Using GPAW 26.7.0 with HSE06@PBE, the band gaps were calculated for 10 crystals that contain magnesium, and the table below gives the values. All calculations start from structures relaxed earlier with PBEsol. The mean atomic mass in the table is not a result of the calculations but follows from the formula.

| crystal | band gap (eV) | mean atomic mass (u) |
|---|---|---|
| BaNa2MgP2O8 (P-3m1) | 6.87 | 28 |
| Mg4Si3GeN8 (P1) | 5.13 | 23 |
| Mg2SiGeN4 (I-4) | 4.81 | 26 |
| Mg3SeS2 (P31m) | 4.10 | 36 |
| Mg2Sn3O8 (C2/m) | 4.05 | 41 |
| Sr3MgO4 (Pm-3m) | 3.72 | 44 |
| MgZnO2 (C2) | 3.69 | 30 |
| Mg2Pt3O8 (R-3m) | 3.43 | 59 |
| MgZn3Hg2Se6 (Cc) | 1.47 | 91 |
| NaLaMg4Sb4 (P2/m) | 0.93 | 75 |

With 6.87 eV, BaNa2MgP2O8 shows the largest band gap of the set, whereas NaLaMg4Sb4, at 0.93 eV, shows the smallest band gap. Where the mean atomic mass is higher, the band gap is mostly smaller. An exception to the tendency is found in Mg2Sn3O8 and MgZnO2, where the mean atomic mass is higher for Mg2Sn3O8 (41 u versus 30 u) while the band gap of Mg2Sn3O8 is larger (4.05 eV versus 3.69 eV).